### Calculated lattice parameters a of crystals of space group P-6m2 that contain sulfur

This table holds calculated lattice parameters a for 7 crystals of space group P-6m2 that contain sulfur. The calculations used SevenNet-0+D3(BJ) as implemented in SevenNet. Mean atomic mass is taken from the formula, not from the calculations.

| crystal | a (Å) | mean atomic mass (u) |
|---|---|---|
| AlGaIn2S6 | 4.004 | 52 |
| Ga2SeS | 3.675 | 63 |
| In2SeS | 3.949 | 85 |
| Al2SeS | 3.600 | 41 |
| WSeS | 3.221 | 98 |
| GaS | 3.582 | 51 |
| W3MoS8 | 3.154 | 75 |

AlGaIn2S6 has the largest lattice parameter a in the table (4.004 Å), and W3MoS8 has the smallest lattice parameter a (3.154 Å). In this set, the lattice parameter a is no guide to the mean atomic mass.

Down the group, in the series Al2SeS 3.600 Å, Ga2SeS 3.675 Å, In2SeS 3.949 Å, the lattice parameter a increases step by step. Mean lattice parameter a: 3.754 Å for the 3 crystals that contain gallium, 3.481 Å for the rest.